I computed maximum atomic spin moment and gap between filled and empty levels for 11 point defects in crystals that contain chlorine with HSE06, using VASP. The results are in the table. Structural relaxation was done separately, with PBEsol.

```
crystal     crystal structure                                             defect  max. spin moment of an atom (μB)  gap between filled and empty levels (eV)
TiCdCl6                     –                  Nb-doped, sheet, cell of 32 atoms                              0.74                                      0.99
Cr3AlCl4O4                  –  O vacancy (next to 4 Cr), sheet, cell of 23 atoms                              2.95                                      1.70
Sr3AsCl3                Pm-3m                       Cl vacancy, cell of 27 atoms                              0.02                                      0.90
Na6ICl5                  Cmmm         Na vacancy (site 1 of 4), cell of 23 atoms                              0.25                                      0.00
Cr2Cl3F3                    –                                      25% Co, sheet                              3.11                                      1.50
K2BrCl                 P4/mmm                  Li interstitial, cell of 33 atoms                              0.01                                      0.00
PbCl2                       –                                    7.14% Te, sheet                              0.42                                      0.89
Cs2AlAgCl6              Fm-3m                       Ag vacancy, cell of 39 atoms                              0.14                                      0.28
Na4MnFeCl8               P2/m                                           12.5% Pb                              4.57                                      0.93
RbCl                rock salt                  Rb interstitial, cell of 33 atoms                              0.01                                      0.00
Cs6BrCl5                 Cmmm                                             10% Se                              0.52                                      1.53
```

A larger maximum atomic spin moment tends to go with a larger gap between filled and empty levels, though not in every case. Na4MnFeCl8 with 12.5% Pb and Cs6BrCl5 with 10% Se go against this. Na4MnFeCl8 with 12.5% Pb has the larger maximum atomic spin moment (4.57 μB against 0.52 μB), yet its gap between filled and empty levels is smaller: 0.93 eV against 1.53 eV. I see one more departure in the Na vacancy in Na6ICl5 and the Cl vacancy in Sr3AsCl3. Although the Na vacancy in Na6ICl5 has the larger maximum atomic spin moment at 0.25 μB (the Cl vacancy in Sr3AsCl3: 0.02 μB), the gap between filled and empty levels of the Na vacancy in Na6ICl5 is smaller, at 0.00 eV compared with 0.90 eV for the Cl vacancy in Sr3AsCl3.